Below are volume per atom and density for 11 crystals that contain lanthanum. These are calculated values, obtained with PET-MAD-S 1.6 in UPET 0.3.1. Mean atomic mass comes from the chemical formula, not from the calculations.

```
crystal      structure  volume per atom (Å³)  density (g/cm³)  mean atomic mass (u)
La2Au2SnAs       P-6m2                 25.39             9.43                144.23
La2Pd3IrGe4       P4mm                 19.27             9.31                107.98
LaCd4           I4/mmm                 24.96             7.83                117.71
La3InN           Pm-3m                 26.65             6.80                109.11
NaLaSn2O6        Fm-3m                 13.07             6.29                 49.53
LaScO3             R3c                 13.37             5.76                 46.37
NaLaZr2O6       P4/mmm                 13.97             5.23                 44.03
La2YO2          I4/mmm                 28.23             4.69                 79.74
KLaAs             Imm2                 30.80             4.55                 84.31
La2Se2S          P-6m2                 34.78             4.47                 93.56
LaVN2F2           Imma                 16.26             4.35                 42.64
```

La2Au2SnAs and LaVN2F2 mark the two ends of the density range. The value is 9.43 g/cm³ for La2Au2SnAs and 4.35 g/cm³ for LaVN2F2. Where the density is higher, the mean atomic mass is mostly higher too. The tendency does not hold for LaScO3 and La2Se2S. Here LaScO3 has the higher density, 5.76 g/cm³ against 4.47 g/cm³, but a lower mean atomic mass, 46.37 u against 93.56 u. The volume per atom of La2Se2S is 34.78 Å³, against 13.37 Å³ for LaScO3. This explains why La2Se2S is less dense despite its heavier atoms. Density is mean atomic mass over volume per atom.